This table covers 13 crystals that contain aluminium. The longitudinal speed of sound, elastic constant C11 and bulk modulus shown for each were computed with MACE-MPA-0, and the runs were done in MACE.

\begin{tabular}{lrrr}
\hline
crystal & longitudinal speed of sound (km/s) & C11 (GPa) & bulk modulus (GPa) \\
\hline
AlBiSe3 (R3c) & 3.2 & 73 & 44.96 \\
AlAuSe2 (P3m1) & 3.0 & 51 & 47.40 \\
MgZnAl4Te8 (F-43m) & 3.8 & 59 & 47.73 \\
MgAl (R-3m) & 6.3 & 79 & 54.40 \\
Al4In3As3P4 (R3m) & 5.5 & 128 & 75.48 \\
Th2AlH4 (I4/mcm) & 4.5 & 161 & 98.69 \\
LuZnAlPd (F-43m) & 3.7 & 120 & 103.42 \\
Al4PN3 (P-43m) & 9.1 & 208 & 152.64 \\
Al2SiSnO6 (R3) & 7.3 & 333 & 172.65 \\
AlInO3 (R-3c) & 6.3 & 288 & 175.78 \\
AlCoCuRh (F-43m) & 5.7 & 219 & 175.82 \\
TiAlCN (R3m) & 9.2 & 428 & 222.37 \\
AlGaB2N4 (P-42m) & 9.7 & 325 & 229.50 \\
\hline
\end{tabular}

The elastic constant C11 and the bulk modulus tend to move in the same direction here, so crystals with a higher elastic constant C11 generally have a higher bulk modulus. One exception is Al2SiSnO6, with an elastic constant C11 of 333 GPa and a bulk modulus of 172.65 GPa, compared with AlCoCuRh, with an elastic constant C11 of 219 GPa and a bulk modulus of 175.82 GPa. Its elastic constant C11 is higher, but its bulk modulus is lower. The bulk modulus is highest for AlGaB2N4, with 229.50 GPa, and lowest for AlBiSe3, with 44.96 GPa.